The substitution energy, maximum gap near the Fermi level and maximum atomic spin moment of point defects in crystals that contain oxygen

The table below lists the substitution energy, maximum gap near the Fermi level and maximum atomic spin moment of 6 point defects in crystals that contain oxygen. I calculated all values with PBEsol in GPAW.

```
crystal  crystal structure                      defect  substitution energy (eV)  max. gap near the Fermi level (eV)  max. spin moment of an atom (μB)
MgSe2O5               Pbcn  In-doped, cell of 32 atoms                     0.745                                 2.5                             0.166
SnC3O8                  C2   B-doped, cell of 24 atoms                    -2.660                                 2.6                             0.093
ZnO               P4_2/mnm   P-doped, cell of 32 atoms                     4.729                                 0.3                             0.194
KClO3                  R3m  Sr-doped, cell of 35 atoms                     0.452                                 4.5                             0.068
NaNO2                 Imm2   W-doped, cell of 32 atoms                     2.905                                 1.1                             0.058
YNbO4                 P2/c  Mo-doped, cell of 24 atoms                     3.303                                 2.4                             0.732
```

I find the largest maximum gap near the Fermi level for Sr-doped KClO3, 4.5 eV, and the smallest for P-doped ZnO, 0.3 eV. Crystals with a higher substitution energy mostly have a smaller maximum gap near the Fermi level. Sr-doped KClO3 and B-doped SnC3O8 go against this: with 0.452 eV against -2.660 eV, Sr-doped KClO3 has the higher substitution energy, while its maximum gap near the Fermi level (4.5 eV) is larger than that of B-doped SnC3O8 (2.6 eV). Each defect is neutral, and its energy is taken relative to the pure elements with which atoms are exchanged.